The values in this table are minimum direct gaps for 6 crystals that contain sulfur, calculated in VASP 6.6.1 at the HSE06 level. The atomic positions and cell shapes were taken from a prior PBEsol relaxation. The mean atomic mass is listed for reference. It is fixed by the formula rather than computed.

| crystal | structure | mean atomic mass (u) | minimum direct gap (eV) |
|---|---|---|---|
| Hg2PbSeS2 | I-4m2 | 125 | 1.1 |
| Zn4Te2SeS | P3m1 | 78 | 1.5 |
| Li2HfNiS4 | P2/m | 47 | 1.5 |
| RbAuS | Cmcm | 105 | 3.1 |
| HfP2S6 | Fdd2 | 48 | 3.3 |
| ZrSO | P2_13 | 46 | 4.3 |

Looking at the minimum direct gap, the range runs from 1.1 eV for Hg2PbSeS2 up to 4.3 eV for ZrSO. On the whole, the minimum direct gap goes down as the mean atomic mass goes up: where the mean atomic mass is higher, the minimum direct gap is usually smaller. RbAuS goes against this. Its mean atomic mass is higher than that of Li2HfNiS4 (105 u against 47 u), yet its minimum direct gap is larger (3.1 eV against 1.5 eV).